### Substitution energy and change in volume per atom across point defects in crystals that contain gold

Here are 15 point defects in crystals that contain gold, each with its substitution energy and change in volume per atom. The numbers come from calculations with PET-OMat-S, run in UPET 0.3.1.

```
crystal      crystal structure                      defect  substitution energy (eV)  change in volume (%)
Au3Pt               Cu3Au type  Zn-doped, cell of 32 atoms                      -0.6                -0.132
V3Au                     Pm-3n  Ni-doped, cell of 32 atoms                      -0.3                -1.553
AuSnSb                   P2_13   S-doped, cell of 24 atoms                      -0.1                -1.607
CuAu4                     R-3m  Pt-doped, cell of 35 atoms                       0.0                -0.538
CuAu3                   P4/mmm  Cd-doped, cell of 32 atoms                       0.0                 1.812
MgAu2Sn2Pb                 R3m  Bi-doped, cell of 24 atoms                       0.1                 0.008
Zr3Au                    Pm-3n  Pd-doped, cell of 32 atoms                       0.2                -0.307
Cu8Ag3AuSn4                 Cm  Cd-doped, cell of 32 atoms                       0.2                 0.974
ZnGaAu                   P-62m  Cu-doped, cell of 27 atoms                       0.3                -1.768
AuSb2                     Pa-3  Si-doped, cell of 24 atoms                       0.4                -1.975
In7Au4Sn                 P-43m  Pb-doped, cell of 24 atoms                       0.4                 1.704
Au2S                     Pn-3m   P-doped, cell of 24 atoms                       0.6                 0.669
ScAuSn            half-Heusler  Bi-doped, cell of 24 atoms                       0.8                 1.209
AuSn                 NiAs type  Fe-doped, cell of 32 atoms                       1.1                -1.576
YAuGe                   P6_3mc  Zr-doped, cell of 24 atoms                       1.3                -1.282
```

Sorting the crystals by change in volume per atom does not sort them by substitution energy in any recognisable way. Of all the crystals here, Zr-doped YAuGe has the highest substitution energy, at 1.3 eV. Zn-doped Au3Pt has the lowest, at -0.6 eV. The change in volume per atom of S-doped AuSnSb is -1.607 %, and that of Fe-doped AuSn is -1.576 %. These are nearly the same. The substitution energy, -0.1 eV against 1.1 eV, is clearly not. Each defect is neutral. Its energy counts atoms as exchanged with the pure elements.